Table of formation energy, density and mean nearest-neighbour distance for crystals that contain nitrogen

This table holds calculated formation energy, density and mean nearest-neighbour distance for 12 crystals that contain nitrogen. The method is PBEsol, and the program is VASP. Unlike the other columns, the mean atomic mass is taken from the formula alone.

```
crystal,formation energy (eV/atom),mean atomic mass (u),density (g/cm³),mean nearest-neighbour distance (Å)
Al6SbN5 (Cm),-1.0045,29,3.621,1.9315
YSc2AlN4 (Cmme),-1.6614,33,4.740,2.1982
Y2GaBN4 (P3m1),-0.6988,39,4.844,1.8797
Al4In4AsN7 (P3m1),-0.5016,46,5.408,1.9974
Sc4Ga3InN8 (P2/m),-1.0156,38,5.855,2.1199
Si2GePb3N8 (Pm),0.1748,62,7.263,1.8772
Ti4TaN5 (P-6m2),-1.5581,44,7.498,2.1417
Ni3N (P6_322),-0.0709,48,8.303,1.8589
TiWSN (P-6m2),-0.8763,69,9.435,2.2102
TaVCN (P-6),-0.6596,64,10.210,2.0154
MgZnW2N4 (Imm2),-0.7615,64,10.968,2.1253
Ta2AlN3 (P-6),-1.0359,72,11.108,2.0610
```

Crystals with a larger mean nearest-neighbour distance mostly have a lower formation energy. TiWSN and Ta2AlN3 go against this. TiWSN has the larger mean nearest-neighbour distance, 2.2102 Å to 2.0610 Å, while its formation energy of -0.8763 eV/atom is higher than the -1.0359 eV/atom of Ta2AlN3. The formation energy ranges from -1.6614 eV/atom for YSc2AlN4 up to 0.1748 eV/atom for Si2GePb3N8.